### Calculated minimum direct gap and electron affinity of films that contain oxygen

The table below summarises the minimum direct gap and electron affinity of 11 films that contain oxygen. All values were obtained from PBEsol calculations performed in VASP.

```
crystal,crystal structure,film,minimum direct gap (eV),electron affinity (eV)
NbCuO3(11-20),R-3c,7.7 Å,1.0,4.7
MgZn5O6(10-10),P31m,14.6 Å,1.4,4.9
AlGaIn2O6(11-20),R-3,10.5 Å,1.4,5.2
SnSiO4(010),Cmmm,12.9 Å,1.6,5.8
V2O5(010),–,"12 Å, O at the surface",1.7,5.5
LiGaO2(001),I4_1/amd,10.7 Å,2.2,4.1
GaBiO3(11-20),R3c,8.3 Å,2.3,4.2
GeO2(100),P4_32_12,7.5 Å,2.5,5.1
Sr2HfTiO6(100),I4/m,11.2 Å,3.0,3.2
HfO2(001),I4_1/amd,10.5 Å,3.7,2.4
SrHf2PbO6(100),I-42m,5.7 Å,3.8,1.4
```

The minimum direct gap is largest for SrHf2PbO6(100), at 3.8 eV, and smallest for NbCuO3(11-20), at 1.0 eV. A larger electron affinity is, for the most part, accompanied by a smaller minimum direct gap.

One exception is V2O5(010) relative to NbCuO3(11-20). The electron affinity is 5.5 eV for V2O5(010) and 4.7 eV for NbCuO3(11-20), but the minimum direct gap of V2O5(010), 1.7 eV, is larger than the 1.0 eV of NbCuO3(11-20). Another deviation concerns GeO2(100) and LiGaO2(001). Although the electron affinity of GeO2(100) is larger (5.1 eV versus 4.1 eV), its minimum direct gap is larger (2.5 eV versus 2.2 eV). Among the 3 crystals that contain hafnium, the mean minimum direct gap is 3.5 eV. The remaining crystals have a mean of 1.8 eV.